# Outward shift of the neighbours and maximum shift of a host atom of arsenic vacancies

Calculated values of outward shift of the neighbours and maximum shift of a host atom are reported here for 12 arsenic vacancies. They were obtained with GPAW at the r2SCAN level.

<table>
<tr><th>crystal</th><th>crystal structure</th><th>defect</th><th>mean outward shift of neighbours (Å)</th><th>max. shift of a host atom (Å)</th></tr>
<tr><td>Al3Ga3SbAs5</td><td>Cm</td><td>As vacancy (site 2 of 5), cell of 23 atoms</td><td>-0.08</td><td>0.6</td></tr>
<tr><td>Ga3AlAs4</td><td>P3m1</td><td>As vacancy (site 1 of 4), cell of 31 atoms</td><td>-0.15</td><td>0.5</td></tr>
<tr><td>AlIn2As3</td><td>P3m1</td><td>As vacancy (next to 1 Al and 3 In), cell of 23 atoms</td><td>-0.19</td><td>0.3</td></tr>
<tr><td>CaAgAs</td><td>P-62m</td><td>As vacancy (next to 6 Ag and 3 Ca), cell of 26 atoms</td><td>-0.12</td><td>0.2</td></tr>
<tr><td>Al8As5P3</td><td>Pm</td><td>As vacancy (site 2 of 5), cell of 31 atoms</td><td>-0.17</td><td>0.3</td></tr>
<tr><td>AlGaInAs3</td><td>P3m1</td><td>As vacancy (next to 3 Al and 1 In), cell of 23 atoms</td><td>-0.16</td><td>0.9</td></tr>
<tr><td>GaAlAs2</td><td>R3m</td><td>As vacancy (next to 4 Ga), cell of 31 atoms</td><td>-0.12</td><td>0.4</td></tr>
<tr><td>AlAs</td><td>zinc blende</td><td>As vacancy, cell of 31 atoms</td><td>-0.20</td><td>0.2</td></tr>
<tr><td>Al2GaSbAs2</td><td>P3m1</td><td>As vacancy (next to 1 Al and 3 Ga), cell of 23 atoms</td><td>-0.33</td><td>0.9</td></tr>
<tr><td>GaB2As3</td><td>Imm2</td><td>As vacancy (3-fold site), cell of 29 atoms</td><td>0.04</td><td>2.5</td></tr>
<tr><td>Al2GaAs3</td><td>P3m1</td><td>As vacancy (next to 4 Al), cell of 23 atoms</td><td>-0.18</td><td>0.4</td></tr>
<tr><td>AlGa7As8</td><td>Pm</td><td>As vacancy (site 6 of 6), cell of 31 atoms</td><td>-0.20</td><td>0.7</td></tr>
</table>

The As vacancy in GaB2As3 shows the largest outward shift of the neighbours of all entries, 0.04 Å. At the other end of the range lies the As vacancy in Al2GaSbAs2, with -0.33 Å. No clear relation between the outward shift of the neighbours and the maximum shift of a host atom is apparent in this table.